Below are 19 crystals of three elements with their density and volume per atom. The values come from calculations with PBE+D3, run in SIESTA 5.4.2. Unlike the other values, the mean atomic mass follows directly from the formula.

| crystal | structure | density (g/cm³) | volume per atom (Å³) | mean atomic mass (u) |
|---|---|---|---|---|
| LiH2N | P4_2/ncm | 1.4 | 6.9 | 5.7 |
| LiH2N | I-4 | 1.2 | 7.7 | 5.7 |
| Li4HN | I4_1/a | 1.3 | 9.4 | 7.1 |
| KMgH3 | cubic perovskite | 1.7 | 13.0 | 13.3 |
| CaAs2O6 | P-31m | 4.4 | 12.1 | 31.8 |
| InAlN2 | R3m | 5.3 | 13.2 | 42.5 |
| Zn2CdO3 | Cm | 5.9 | 13.6 | 48.5 |
| K4ZnAs2 | R-3m | 2.4 | 36.3 | 53.1 |
| ZnGeAs2 | Pna2_1 | 5.1 | 23.5 | 72.0 |
| In4SbP3 | P-43m | 4.9 | 28.6 | 84.2 |
| GaInSe2 | P-6m2 | 5.1 | 27.8 | 85.6 |
| MgZnTe2 | P-4m2 | 4.6 | 31.4 | 86.2 |
| AlGa3Sb4 | P3m1 | 5.0 | 29.9 | 90.4 |
| ZnGa2Te4 | I-42m | 5.6 | 30.1 | 102.2 |
| GaInSb2 | F-43m | 5.4 | 33.0 | 107.0 |
| Hg6PbS7 | R3m | 7.0 | 27.5 | 116.8 |
| Cd5Hg3Te8 | Cm | 6.5 | 35.1 | 136.5 |
| ZnHg4Te5 | I-4m2 | 7.2 | 34.7 | 150.6 |
| Hg4Te3Se | P-43m | 7.8 | 33.8 | 158.0 |

The volume per atom is largest for K4ZnAs2 (36.3 Å³) and smallest for LiH2N (P4_2/ncm) (6.9 Å³). The volume per atom and the mean atomic mass tend to go together. A larger volume per atom usually comes with a higher mean atomic mass.

Compare K4ZnAs2 and Hg6PbS7. The volume per atom is larger for K4ZnAs2 (36.3 Å³) than for Hg6PbS7 (27.5 Å³). The mean atomic mass is lower for K4ZnAs2 (53.1 u) than for Hg6PbS7 (116.8 u). The mean volume per atom is 8.0 Å³ for the 3 crystals that contain lithium and 26.5 Å³ for the rest.